The table lists band gap and density for 11 crystals of space group I-42d, calculated with PBE in VASP 6.6.1. As is usual for PBE, the calculated band gaps tend to fall short of measured ones.

| crystal | band gap (eV) | density (g/cm³) |
|---|---|---|
| BP2 | 0.00 | 3.053 |
| PbTe2 | 0.00 | 6.476 |
| BeS2 | 0.00 | 2.570 |
| CdGeAs2 | 0.12 | 5.278 |
| SiGe3 | 0.37 | 4.466 |
| Si3Ge | 0.59 | 3.075 |
| ZnSnP2 | 0.69 | 4.395 |
| ZnGeP2 | 1.15 | 4.049 |
| ZnSiP2 | 1.36 | 3.336 |
| CdSiP2 | 1.42 | 3.875 |
| P | 1.63 | 2.065 |

Replacing one element by the next one down its group lowers the band gap at every step: ZnSiP2 1.36 eV, ZnGeP2 1.15 eV, ZnSnP2 0.69 eV. In this set, the density does not follow the band gap in any clear way. Averaged over the 6 crystals that contain phosphorus, the band gap is 1.04 eV, against 0.22 eV for the remaining ones.